**Sheets that contain sulfur: band gap and electron affinity**

For 10 sheets that contain sulfur, the band gap and electron affinity were calculated with PBEsol, using CP2K, and the results are collected in the following table. Before the present calculations, all structures were relaxed with PBE+D3(BJ).

<table>
<tr><th>crystal</th><th>form</th><th>band gap (eV)</th><th>electron affinity (eV)</th></tr>
<tr><td>HfSnS4</td><td>2 layers</td><td>0.2</td><td>6.4</td></tr>
<tr><td>Hf2TiS6</td><td>single layer</td><td>0.5</td><td>5.7</td></tr>
<tr><td>HfSeS</td><td>4 layers</td><td>0.6</td><td>5.3</td></tr>
<tr><td>ZrHfS4</td><td>single layer</td><td>1.0</td><td>5.6</td></tr>
<tr><td>HfS2</td><td>3 layers</td><td>1.1</td><td>5.4</td></tr>
<tr><td>MoS2</td><td>2 layers</td><td>1.2</td><td>4.3</td></tr>
<tr><td>PtSnS4</td><td>single layer</td><td>1.3</td><td>5.0</td></tr>
<tr><td>PtS2</td><td>single layer</td><td>1.8</td><td>4.4</td></tr>
<tr><td>WMo2S6</td><td>single layer</td><td>1.8</td><td>4.1</td></tr>
<tr><td>W2MoS6</td><td>single layer</td><td>1.9</td><td>3.8</td></tr>
</table>

The electron affinity ranges from 3.8 eV for W2MoS6 to 6.4 eV for HfSnS4. A tendency can be seen in the table: a larger band gap mostly comes with a smaller electron affinity.

An exception is ZrHfS4. Its band gap of 1.0 eV exceeds the 0.6 eV of HfSeS, but its electron affinity, 5.6 eV, is larger than that of HfSeS, 5.3 eV. The 5 crystals that contain hafnium have a mean electron affinity of 5.7 eV, while the others have one of 4.3 eV.